Below, 12 crystals that contain potassium are compared by their band gap, effective hole mass and mean nearest-neighbour distance, each calculated with PBEsol as implemented in Quantum ESPRESSO.

```
crystal           band gap (eV)  hole mass (mₑ)  mean nearest-neighbour distance (Å)
KScTi2O6 (Amm2)            2.43             1.6                               1.9561
KAl2TlF8 (Cmmm)            4.98             1.5                               1.9814
KHBr2 (I4/mcm)             4.42             1.0                               2.1269
KScZr2O6 (I-42m)           3.12             1.2                               2.1553
KLaZr2O6 (I-42m)           3.73             1.3                               2.1911
Rb2KInF6 (Fm-3m)           5.41             2.1                               2.3495
KTlO (C2/m)                1.10             1.5                               2.4420
K3BrO (Pm-3m)              0.93             1.2                               2.7871
CsKSn2P2 (P3m1)            0.67             0.3                               2.8540
K4CdAs2 (R-3m)             0.66             1.9                               2.9674
K3LiBr4 (Pm-3m)            3.99             1.1                               3.1742
RbK5Br6 (C2/m)             4.33             1.3                               3.2538
```

Within this table, the mean nearest-neighbour distance and the effective hole mass show no clear relation to each other. Among these crystals, Rb2KInF6 has the largest effective hole mass at 2.1 mₑ, while CsKSn2P2 has the smallest at 0.3 mₑ.